For 12 germanium vacancies, the defect formation energy and maximum gap near the Fermi level were calculated with PBEsol in GPAW. The results are given below.

| crystal | crystal structure | defect | defect formation energy (eV) | max. gap near the Fermi level (eV) |
|---|---|---|---|---|
| Ge3Sn3N8 | Imm2 | Ge vacancy (6-fold site), cell of 27 atoms | 5.889 | 0.81 |
| SiGe3N4O2 | P1 | Ge vacancy (site 1 of 3), cell of 29 atoms | 10.222 | 2.10 |
| Ge2SeS | Cm | Ge vacancy (site 2 of 2), cell of 35 atoms | 0.606 | 0.23 |
| SiGeSnN4 | Pm | Ge vacancy (site 2 of 2), cell of 27 atoms | 7.994 | 0.99 |
| MgGeO3 | R-3 | Ge vacancy, cell of 39 atoms | 11.539 | 3.23 |
| Si2Ge3SnN8 | C2 | Ge vacancy (site 1 of 2), cell of 27 atoms | 8.366 | 1.14 |
| Ge3Sn3Te5S | P1 | Ge vacancy (next to 2 S and 4 Te), cell of 23 atoms | 0.317 | 0.24 |
| GeS2 | I-42d | Ge vacancy, cell of 29 atoms | 2.418 | 2.15 |
| Si3Ge3N8 | Cc | Ge vacancy (site 3 of 3), cell of 27 atoms | 8.317 | 2.40 |
| Ge3N4 | P31c | Ge vacancy (site 1 of 2), cell of 27 atoms | 9.209 | 1.06 |
| HfGeO4 | I4_1/a | Ge vacancy, cell of 23 atoms | 11.306 | 3.40 |
| ZrHfGe2O8 | I-4 | Ge vacancy (site 1 of 2), cell of 23 atoms | 11.313 | 3.30 |

Across the table, the Ge vacancy in MgGeO3 is at the top end of the defect formation energy range with 11.539 eV, and the Ge vacancy in Ge3Sn3Te5S is at the bottom end with 0.317 eV. Ranked by defect formation energy, the crystals largely follow the same ranking in maximum gap near the Fermi level, but the match is not exact. Compare the Ge vacancy in Ge3N4 and the Ge vacancy in GeS2: the defect formation energy is 9.209 eV for the Ge vacancy in Ge3N4 and 2.418 eV for the Ge vacancy in GeS2, so the Ge vacancy in Ge3N4 has the higher defect formation energy. Its maximum gap near the Fermi level is nevertheless smaller, at 1.06 eV against 2.15 eV. Splitting the table, the 3 crystals that contain sulfur give a mean defect formation energy of 1.114 eV and the others a mean of 9.351 eV.

Defect energies are given for neutral defects, with atoms exchanged with the pure elements.